## Densities of states near the Fermi level of crystals that contain tin

For 13 crystals that contain tin, the densities of states near the Fermi level below were calculated with SCAN using VASP 6.6.1. The crystal structures were relaxed beforehand with PBEsol. The mean atomic mass is taken from the formula, not from any calculation.

| crystal | structure | mean atomic mass (u) | DOS within 0.2 eV of the Fermi level (states/eV per atom) |
|---|---|---|---|
| Co2AuSn | P4/mmm | 108.39 | 0.65 |
| Mn4Sn2CN | P-3m1 | 60.40 | 0.59 |
| AgSnSb3 | Cm | 118.37 | 0.46 |
| CoCu2AuSn4 | P2/m | 107.23 | 0.44 |
| NiCuSn2O6 | R3 | 45.57 | 0.43 |
| MnCoSn | P6_3/mmc | 77.53 | 0.41 |
| Au3Pd3Sn2 | Pmm2 | 143.45 | 0.37 |
| Zr4Sn2CN | P-3m1 | 78.54 | 0.37 |
| In2Ag3Sn2 | I4mm | 112.95 | 0.29 |
| Ni3PdSn4 | Pm | 94.67 | 0.26 |
| TiSnC2 | R-3m | 47.65 | 0.17 |
| CdSnTeSe | R3m | 109.42 | 0.13 |
| Si2GeSnC2 | Cm | 45.26 | 0.09 |

Knowing the density of states near the Fermi level says little here about the mean atomic mass. Of the crystals, 3 contain cobalt. Their mean density of states near the Fermi level is 0.50 states/eV per atom, against 0.32 states/eV per atom for the rest. The density of states near the Fermi level is highest for Co2AuSn and lowest for Si2GeSnC2, at 0.65 states/eV per atom and 0.09 states/eV per atom.